For 12 point defects in crystals that contain aluminium, we calculated the change in volume per atom and distance to the site's neighbours with CHGNet 0.3.0+D3(BJ) as implemented in the chgnet package.

| crystal | crystal structure | defect | change in volume (%) | mean distance to neighbours (Å) |
|---|---|---|---|---|
| Sr2TaAlO6 | Fm-3m | 16.7% S | 28.35 | 2.5434 |
| AlBN2 | Cm | 16.7% Zn | 6.48 | 1.9663 |
| Al5GaP2N4 | P31m | 6.67% Pb | 3.13 | 2.4979 |
| MnAl2Te4 | I-42m | Pb-doped, cell of 28 atoms | 2.08 | 2.9770 |
| Al5BN6 | R3 | In-doped, cell of 48 atoms | 1.87 | 2.1216 |
| AlCuSeS | Cm | 11.1% Cl, −2.25% biaxial strain in the (11-20) plane | 0.69 | 2.4099 |
| AlS | P6_3mc | Br-doped, cell of 48 atoms | 0.39 | 2.4994 |
| Al7InN8 | P3m1 | 3.12% C | 0.35 | 1.9338 |
| AlInO3 | R3m | 4.76% N | 0.30 | 1.9007 |
| Al2GaInSb2As2 | Pm | Cd-doped, +1.2% biaxial strain in the (001) plane, cell of 32 atoms | 0.26 | 2.7410 |
| Al3GaSb4 | R3m | 8.33% Zn | −0.52 | 2.6138 |
| Al4In3As7 | R3m | P-doped, cell of 42 atoms | −0.72 | 2.3627 |

We find no clear link between the change in volume per atom and the distance to the site's neighbours in this set.